Crystals of space group P31m that contain arsenic: band gap and lattice parameter a

The table lists 10 crystals of space group P31m that contain arsenic. For each crystal it gives the band gap and lattice parameter a. All values were calculated with PBEsol in VASP.

\begin{tabular}{lrr}
\hline
crystal & band gap (eV) & a (Å) \\
\hline
TiOsAs & 0.000 & 6.3934 \\
Cs3As5O9 & 3.050 & 8.4637 \\
AlGa2In3Sb3As3 & 0.000 & 7.4364 \\
Al6As5N & 0.693 & 6.6627 \\
Rb3As5O9 & 2.959 & 8.3388 \\
Al2Ga3InAs6 & 0.399 & 7.0046 \\
Ga3In2SbAs3N3 & 0.000 & 5.4429 \\
K3As5O9 & 2.934 & 8.2860 \\
Al5GaAs6 & 1.269 & 6.9384 \\
Ga6AsN5 & 0.991 & 5.7418 \\
\hline
\end{tabular}

The band gap mostly grows with the lattice parameter a. A few crystals may break this pattern. AlGa2In3Sb3As3 and Ga6AsN5 go against this tendency. AlGa2In3Sb3As3 has the larger lattice parameter a, 7.4364 Å against 5.7418 Å. Yet its band gap is smaller, 0.000 eV against 0.991 eV. The largest lattice parameter a belongs to Cs3As5O9, with 8.4637 Å. The smallest belongs to Ga3In2SbAs3N3, with 5.4429 Å. Not all of these crystals are known to be makeable. Calculations like these cannot decide that. Some exist only on paper.